We consider 9 crystals of space group P-31m. Their lattice parameter c, maximum zone-centre phonon frequency without LO shift and elastic constant C44 were computed in SevenNet at the SevenNet-0 level and are listed below. One column differs in kind. The mean atomic mass follows from the formula and is not a calculated result.

```
crystal   c (Å)  max. phonon at Γ, no LO shift (cm⁻¹)  C44 (GPa)  mean atomic mass (u)
Ag2SnF6   5.171                                 491.7          7                 49.83
Cu5Pb2O6  6.081                                 513.5         11                 63.70
Sn6O      5.466                                 191.4         11                104.04
Hg2SnF6   5.210                                 293.1         17                 70.43
Au5Pb2O6  6.514                                 450.4         23                115.02
Nb6AsC5   5.493                                 652.1         25                 57.70
Nb6CN2    5.026                                 543.6         74                 66.38
Ta6CN2    4.983                                 542.8         83                125.08
V6CN2     4.571                                 578.8         90                 38.41
```

The elastic constant C44 spans a range from 7 GPa for Ag2SnF6 to 90 GPa for V6CN2. On the whole, the maximum zone-centre phonon frequency without LO shift is higher where the elastic constant C44 is higher. This is a tendency, not a law. Hg2SnF6 is an exception. Its elastic constant C44 is higher than that of Ag2SnF6 (17 GPa against 7 GPa). Yet its maximum zone-centre phonon frequency without LO shift, 293.1 cm⁻¹, is lower than that of Ag2SnF6, 491.7 cm⁻¹. The same holds for Au5Pb2O6 and Cu5Pb2O6. The elastic constant C44 of Au5Pb2O6 is 23 GPa, and that of Cu5Pb2O6 is 11 GPa. Thus Au5Pb2O6 has the higher elastic constant C44. Its maximum zone-centre phonon frequency without LO shift of 450.4 cm⁻¹ is nevertheless lower than the 513.5 cm⁻¹ of Cu5Pb2O6. The 3 crystals that contain nitrogen have a mean elastic constant C44 of 82 GPa. For the others, the mean is 16 GPa. A single element changes in the series V6CN2 90 GPa, Nb6CN2 74 GPa, Ta6CN2 83 GPa, each time to the one below it. The elastic constant C44 rises at some steps and falls at others.